Crystals that contain aluminium and their calculated shear modulus, volume per atom and minimum optical phonon frequency

The entries in the table are the shear modulus, volume per atom and minimum optical phonon frequency of 7 crystals that contain aluminium, computed with MEAM in LAMMPS.

| crystal | structure | shear modulus (GPa) | volume per atom (Å³) | min. optical phonon at Γ (cm⁻¹) |
|---|---|---|---|---|
| TiAl2Ni3 | P-3m1 | 52 | 12.2 | 157.25 |
| Al2CoNi | P2_1 | 53 | 12.5 | 129.44 |
| Al2CoNi | Pmma | 83 | 11.9 | 101.46 |
| MgAl4 | C2/m | 25 | 17.8 | 144.18 |
| AlN | NiAs type | 146 | 9.0 | 174.60 |
| Al6Co | C2/m | 38 | 15.0 | 125.25 |
| Al3Co | P-6m2 | 37 | 14.8 | 105.06 |

There is a general tendency in the table for the shear modulus to be lower when the volume per atom is larger. The trend does not hold for Al2CoNi (P2_1) and TiAl2Ni3. With 12.5 Å³, Al2CoNi (P2_1) has the larger volume per atom (against 12.2 Å³ for TiAl2Ni3), but its shear modulus is higher: 53 GPa against 52 GPa.